# Electron affinity, ionisation energy, band gap and surface energy of films with (110) faces from calculation

The table lists the electron affinity, ionisation energy, band gap and surface energy of 6 films with (110) faces, calculated with PBEsol in VASP 6.6.1.

\begin{tabular}{lrrrrrr}
\hline
crystal & crystal structure & film & electron affinity (eV) & ionisation energy (eV) & band gap (eV) & surface energy (J/m²) \\
\hline
Sc4AlN5(110) & C2/m & 8.8 Å & 2.61 & 3.28 & 0.67 & 2.915 \\
GaAs(110) & zinc blende & 22.0 Å & 4.20 & 4.89 & 0.69 & 0.693 \\
AlSb(110) & zinc blende & 19.6 Å & 4.29 & 4.84 & 0.55 & 0.634 \\
HgTe(110) & zinc blende & 11.5 Å & 4.45 & 4.82 & 0.37 & 0.189 \\
CuBr(110) & zinc blende & 4.0 Å & 3.23 & 4.67 & 1.45 & 0.132 \\
LiAlH4(110) & P-43m & 5.7 Å & 2.58 & 6.99 & 4.40 & 0.125 \\
\hline
\end{tabular}

Values of the band gap lie between 0.37 eV, for HgTe(110), and 4.40 eV, for LiAlH4(110). The band gap mostly decreases as the electron affinity increases. Compared with Sc4AlN5(110), GaAs(110) has a larger electron affinity (4.20 eV against 2.61 eV) but a larger band gap (0.69 eV against 0.67 eV), contrary to the trend. Although their electron affinity is almost equal, at 2.61 eV for Sc4AlN5(110) and 2.58 eV for LiAlH4(110), the two differ clearly in band gap: 0.67 eV against 4.40 eV.